Collected below are the band gaps of 9 crystals that contain gallium, obtained from HSE06 calculations carried out with VASP 6.6.1. Before these calculations, all structures were relaxed with PBEsol. As for the mean atomic mass, it follows from the formula alone and is not a product of the calculations.

```
crystal     structure  band gap (eV)  mean atomic mass (u)
MgAlGaO4          R3m           4.71                 26.43
Al2GaAs3         Imm2           2.11                 58.08
AlGa2N3         I-4m2           3.77                 34.74
YGa2InO6           R3           4.19                 43.92
GaAlN2         P4/mmm           2.52                 31.18
AlGa2As3        P-4m2           1.71                 65.20
Y6ScGaN8         P2/m           1.30                 47.51
Ga2InSb3         P3m1           0.41                103.26
Al2Ga2Sb3P       P3m1           0.62                 73.71
```

No crystal in the table exceeds MgAlGaO4 in band gap (4.71 eV), and none falls below Ga2InSb3 (0.41 eV). Broadly speaking, band gap and mean atomic mass move in opposite directions: the crystals whose band gap is larger mostly show a lower mean atomic mass. The tendency is not without exceptions. Thus YGa2InO6 has a larger band gap than GaAlN2 (4.19 eV against 2.52 eV), yet its mean atomic mass is higher: 43.92 u compared with 31.18 u.